Calculated work function, density of states near the Fermi level and mean nearest-neighbour distance of films that contain nickel

Below are work function, density of states near the Fermi level and mean nearest-neighbour distance of 11 films that contain nickel, all computed with PBE in the unnamed code.

```
crystal          crystal structure                     film  work function (eV)  DOS within 0.2 eV of the Fermi level (states/eV per atom)  mean nearest-neighbour distance (Å)
CoNiSi2(001)                  P2_1                   13.4 Å                 4.7                                                       0.49                               2.3183
Ni6MoSi6(10-11)             P6/mmm                    7.4 Å                 4.9                                                       0.62                               2.3323
CoNiGe2(010)                Pmn2_1                   10.7 Å                 4.6                                                       0.84                               2.3620
NiGe(100)                     Pnma                    8.1 Å                 4.6                                                       0.58                               2.3775
ZnNiSe2(11-20)                R-3m                    7.2 Å                 4.7                                                       0.73                               2.4246
NiPtGe2(010)                     –  11 Å, Ge at the surface                 4.6                                                       0.38                               2.4484
FeNi(010)                     Cmmm                   16.1 Å                 4.6                                                       0.81                               2.4920
Ni3Sn2(001)                   Pnma                   16.4 Å                 4.6                                                       0.69                               2.5441
Ni2AgAu(010)                  C2/m                    6.9 Å                 4.6                                                       1.13                               2.5519
Ni2PdPt(110)                  Pmmm                    4.3 Å                 5.2                                                       1.79                               2.5671
LaGa2Ni(100)                  Cmmm                    6.4 Å                 3.6                                                       0.90                               2.6019
```

By and large, the crystals with the larger mean nearest-neighbour distance are also those with the higher density of states near the Fermi level. Compare NiPtGe2(010) with Ni6MoSi6(10-11). With 2.4484 Å, NiPtGe2(010) has the larger mean nearest-neighbour distance (against 2.3323 Å), yet its density of states near the Fermi level of 0.38 states/eV per atom is lower than the 0.62 states/eV per atom of Ni6MoSi6(10-11). Of all entries, LaGa2Ni(100) has the largest mean nearest-neighbour distance (2.6019 Å) and CoNiSi2(001) the smallest (2.3183 Å).